For 11 crystals that contain tungsten, I calculated the volume per atom and density with CHGNet 0.3.0 in the chgnet package. The results are in the table below. Unlike the other columns, the mean atomic mass is taken from the formula rather than from the calculations.

\begin{tabular}{lrrrr}
\hline
crystal & structure & mean atomic mass (u) & volume per atom (Å³) & density (g/cm³) \\
\hline
TaW2N3 & P-6m2 & 98.4 & 10.6 & 15.49 \\
MgCuW2O8 & P2 & 48.6 & 11.4 & 7.10 \\
TaCo6W & P4/mmm & 89.8 & 11.9 & 12.56 \\
Sr2CuWO6 & I4/m & 51.9 & 13.0 & 6.61 \\
WSi2 & I4/mmm & 80.0 & 13.6 & 9.75 \\
IrWO5 & Amm2 & 65.2 & 13.7 & 7.88 \\
HfWO5 & Pm & 63.2 & 14.2 & 7.39 \\
WMo & Imma & 139.9 & 16.1 & 14.46 \\
TiW & Cmmm & 115.9 & 16.2 & 11.89 \\
TaW6 & C2/m & 183.4 & 16.4 & 18.54 \\
WSn2 & P6\_422 & 140.4 & 20.4 & 11.45 \\
\hline
\end{tabular}

- The density and the mean atomic mass tend to rise together: crystals with a higher density mostly show a higher mean atomic mass.
- This does not hold for TaW2N3 and WSn2. The density of TaW2N3 is higher, at 15.49 g/cm³ against 11.45 g/cm³, but its mean atomic mass is lower, at 98.4 u against 140.4 u.
- The explanation for WSn2 being less dense than TaW2N3, despite its heavier atoms, is the volume per atom: 20.4 Å³ for WSn2 and 10.6 Å³ for TaW2N3.
- Of the crystals in the table, TaW6 has the highest density, at 18.54 g/cm³, and Sr2CuWO6 has the lowest density, at 6.61 g/cm³.